Using Quantum ESPRESSO with PBEsol, the Fermi velocity and density of states near the Fermi level were calculated for 11 crystals of space group P4/mmm, and the table below presents them side by side. The structures used here were not relaxed with the same method but had been relaxed beforehand with PBE.

```
crystal,mean Fermi velocity (×10⁵ m/s),DOS within 0.2 eV of the Fermi level (states/eV per atom)
TiNbRu2,3.4,0.798
FeNiPt2,3.5,0.793
YPbPO,5.5,0.205
HgPt,9.9,0.283
Co2NiIr,2.6,1.488
NaInS,6.2,0.327
IrW,7.7,0.445
ZrHfCN,8.5,0.238
CoPt,3.7,1.165
ZrHfN2,9.9,0.318
NiRuGe2,3.9,0.560
```

The two ends of the table in density of states near the Fermi level are Co2NiIr, with 1.488 states/eV per atom, and YPbPO, with 0.205 states/eV per atom, the former having the highest density of states near the Fermi level and the latter the lowest density of states near the Fermi level. Crystals with a higher Fermi velocity tend to have a lower density of states near the Fermi level, although this is a tendency rather than a strict rule. ZrHfN2 and YPbPO run against this tendency. ZrHfN2 has the higher Fermi velocity (9.9 ×10⁵ m/s against 5.5 ×10⁵ m/s), while its density of states near the Fermi level of 0.318 states/eV per atom is higher than the 0.205 states/eV per atom of YPbPO.